For each of 9 point defects in crystals that contain germanium, the table gives the change in volume per atom, substitution energy and distance to the site's neighbours as calculated with SevenNet-l3i5 in SevenNet 0.13.0.

```
crystal	crystal structure	defect	change in volume (%)	substitution energy (eV)	mean distance to neighbours (Å)
GeC	P3m1	B-doped, cell of 40 atoms	0.66	0.206	2.06
Si7Ge	R3	As-doped, cell of 32 atoms	-0.02	-0.065	2.49
Ge2Sn	P3m1	Sb-doped, cell of 24 atoms	0.44	0.436	2.66
Li2GePbSe4	I-4	Sb-doped, cell of 32 atoms	-0.06	1.116	2.90
Si5GeSnC5	P3m1	Al-doped, cell of 48 atoms	0.72	0.331	2.04
SiGeO4	C2	F-doped, cell of 36 atoms	1.59	1.320	1.78
ZrHfGe2O8	I-4	Bi-doped, cell of 24 atoms	5.90	3.158	2.14
Ge2SiN4	I-42d	In-doped, cell of 28 atoms	3.63	1.754	2.11
Si6GeC	P3m1	As-doped, cell of 32 atoms	-0.15	0.058	2.42
```

Where the substitution energy is higher, the change in volume per atom is mostly larger too. For Sb-doped Li2GePbSe4 and B-doped GeC the order is different: Sb-doped Li2GePbSe4 has the higher substitution energy (1.116 eV versus 0.206 eV), while its change in volume per atom (-0.06 %) is smaller than that of B-doped GeC (0.66 %). The substitution energy of Bi-doped ZrHfGe2O8 is the highest in the table, at 3.158 eV, and that of As-doped Si7Ge the lowest, at -0.065 eV. Splitting the table, the 3 crystals that contain carbon give a mean substitution energy of 0.198 eV, and the rest give 1.286 eV. Energies are given for neutral defects, taking the pure elements as the source and sink of atoms.